## Crystals of three elements: formation energy and electronic permittivity

The formation energy and electronic permittivity given here for 6 crystals of three elements are computed values. They come from PBEsol calculations carried out with Quantum ESPRESSO 7.5. The mean atomic mass in the table comes from the formula alone. No calculation was needed for it.

```json
[
  {"crystal": "Ti2GeO6 (C222)", "formation energy (eV/atom)": -2.5664, "electronic relative permittivity": 3.23, "mean atomic mass (u)": 29.37},
  {"crystal": "ScInO3 (P6_3/mmc)", "formation energy (eV/atom)": -2.5898, "electronic relative permittivity": 4.67, "mean atomic mass (u)": 41.55},
  {"crystal": "K2BrCl (P4/mmm)", "formation energy (eV/atom)": -1.8738, "electronic relative permittivity": 2.84, "mean atomic mass (u)": 48.39},
  {"crystal": "K2BaS2 (P-3m1)", "formation energy (eV/atom)": -1.4598, "electronic relative permittivity": 3.89, "mean atomic mass (u)": 55.93},
  {"crystal": "Zn2SeS (P-4m2)", "formation energy (eV/atom)": -0.7350, "electronic relative permittivity": 6.74, "mean atomic mass (u)": 60.45},
  {"crystal": "Li4I3Br (Pm-3m)", "formation energy (eV/atom)": -1.4381, "electronic relative permittivity": 4.14, "mean atomic mass (u)": 61.05}
]
```

The formation energy of Zn2SeS is the highest in this set, at −0.7350 eV/atom. At the other end, ScInO3 has a formation energy of −2.5898 eV/atom. Sorting by mean atomic mass roughly sorts the crystals by formation energy as well. Where the mean atomic mass is higher, the formation energy is usually higher. The trend does not hold for ScInO3 and Ti2GeO6. ScInO3 has a higher mean atomic mass than Ti2GeO6 (41.55 u and 29.37 u). Its formation energy of −2.5898 eV/atom is still lower than the −2.5664 eV/atom of Ti2GeO6.